For 6 films that contain tungsten, mean nearest-neighbour distance, surface energy and work function were calculated with PBEsol, using Quantum ESPRESSO 7.5. The results are tabulated below.

| crystal | crystal structure | film | mean nearest-neighbour distance (Å) | surface energy (J/m²) | work function (eV) |
|---|---|---|---|---|---|
| WSiC2(11-20) | R3m | 4.6 Å | 1.867 | 2.17 | 4.7 |
| WP(11-20) | WC type | 6.4 Å | 2.404 | 2.60 | 4.7 |
| WMo2(010) | Fmmm | 8.9 Å | 2.656 | 3.28 | 4.8 |
| Nb2W3(110) | C2/m | 12.8 Å | 2.669 | 3.42 | 4.4 |
| Ta2WMo2(010) | Fmmm | 9.1 Å | 2.702 | 2.96 | 4.8 |
| TaW2(001) | Fmmm | 13.5 Å | 2.712 | 3.50 | 4.9 |

At the top of the mean nearest-neighbour distance range is TaW2(001) with 2.712 Å. At the bottom is WSiC2(11-20) with 1.867 Å. Mean nearest-neighbour distance and surface energy tend to rise together: where mean nearest-neighbour distance is larger, surface energy is usually higher. An exception: Ta2WMo2(010) has a larger mean nearest-neighbour distance than WMo2(010) (2.702 Å, 2.656 Å), while its surface energy of 2.96 J/m² is lower than the 3.28 J/m² of WMo2(010).